This table collects calculated values of mean nearest-neighbour distance, formation energy and density for 8 crystals that contain niobium. The calculations used r2SCAN as implemented in VASP 6.6.1. The mean atomic mass in the table comes from the chemical formula, not from the calculations.

| crystal | structure | mean nearest-neighbour distance (Å) | mean atomic mass (u) | formation energy (eV/atom) | density (g/cm³) |
|---|---|---|---|---|---|
| HfTi4NbN6 | P3m1 | 2.1441 | 45.6 | -1.8335 | 7.508 |
| KSrNbWO6 | F-43m | 2.1450 | 49.9 | -2.7675 | 6.535 |
| ZrNb3O8 | Cmmm | 2.1540 | 41.5 | -2.8669 | 6.602 |
| Hf4TiNbN6 | P3m1 | 2.2160 | 78.2 | -1.8531 | 11.729 |
| ZrHf2NbN4 | P4/mmm | 2.2253 | 74.6 | -1.7837 | 10.813 |
| TaNbSe5 | Pm | 2.5053 | 95.5 | -0.4974 | 5.580 |
| ZrTiNb2Si8 | C222 | 2.5569 | 45.8 | -0.5188 | 5.109 |
| NbVSi4 | C2/m | 2.5798 | 42.7 | -0.3779 | 5.195 |

The formation energy is highest for NbVSi4 (-0.3779 eV/atom). It is lowest for ZrNb3O8 (-2.8669 eV/atom). Where the formation energy is higher, the mean nearest-neighbour distance is usually larger too. Compare HfTi4NbN6 with ZrNb3O8. The formation energy is -1.8335 eV/atom for HfTi4NbN6 and -2.8669 eV/atom for ZrNb3O8. The mean nearest-neighbour distance, however, is 2.1441 Å for HfTi4NbN6 and 2.1540 Å for ZrNb3O8, so it is smaller for HfTi4NbN6.